Computed defect formation energy, outward shift of the neighbours and maximum shift of a host atom across tantalum vacancies in crystals that contain nitrogen

In the following table, 20 tantalum vacancies in crystals that contain nitrogen are compared by their defect formation energy, outward shift of the neighbours and maximum shift of a host atom, each value calculated with PET-OMAD-S in UPET 0.3.1.

```
crystal,crystal structure,defect,defect formation energy (eV),mean outward shift of neighbours (Å),max. shift of a host atom (Å)
Ta5NbN6,Cm,"Ta vacancy (site 1 of 4), cell of 23 atoms",4.4,0.15,0.255
TaNb2CN2,P3m1,"Ta vacancy, cell of 23 atoms",4.6,0.11,0.130
HfTaN2,P-6m2,"Ta vacancy, cell of 35 atoms",2.3,0.11,0.124
TaNbN2,Amm2,"Ta vacancy, +3% biaxial strain in the (11-20) plane, cell of 31 atoms",1.9,0.11,0.152
TaNb4N5,P-6m2,"Ta vacancy, cell of 39 atoms",3.0,0.09,0.138
TiTaNbN3,P-6,"Ta vacancy, cell of 35 atoms",5.4,0.09,0.141
Ta4NbN5,P-6m2,"Ta vacancy (site 1 of 2), cell of 39 atoms",2.8,0.08,0.134
Ta2NbN3,P-6,"Ta vacancy (6-fold site), cell of 35 atoms",4.0,0.07,0.121
TaRuN,P4/nmm,"Ta vacancy, cell of 23 atoms",1.9,0.07,0.243
TiTa3Nb2N6,Amm2,"Ta vacancy (site 3 of 3), cell of 23 atoms",1.8,0.07,0.088
HfTaCN,R3m,"Ta vacancy, cell of 27 atoms",3.1,0.07,0.124
TaN,P-62m,"Ta vacancy (6-fold site), cell of 35 atoms",3.7,0.07,0.116
HfTaNbN3,P2_1/m,"Ta vacancy, cell of 23 atoms",0.3,0.07,0.258
TaMoN2,P-6,"Ta vacancy (6-fold site), cell of 35 atoms",2.3,0.06,0.107
Ta2VN3,P3,"Ta vacancy (site 4 of 4), cell of 35 atoms",4.4,0.05,0.175
TaNbCN,R3m,"Ta vacancy, cell of 27 atoms",2.5,0.04,0.136
Ta6CN2,P312,"Ta vacancy, cell of 26 atoms",3.3,0.03,0.130
TaNbN,P3m1,"Ta vacancy, cell of 26 atoms",2.5,0.03,0.059
TiTa2Nb2N5,I4/mmm,"Ta vacancy, cell of 49 atoms",-0.3,0.03,0.123
TaVN,P4/nmm,"Ta vacancy, cell of 23 atoms",3.1,0.03,0.093
```

As far as this table shows, the defect formation energy cannot be told from the outward shift of the neighbours. Of all the entries, the Ta vacancy in TiTaNbN3 reaches the highest defect formation energy and the Ta vacancy in TiTa2Nb2N5 the lowest defect formation energy, at 5.4 eV and −0.3 eV respectively. Energies of the defects are given for atoms exchanged with the pure elements, and the defects themselves are neutral.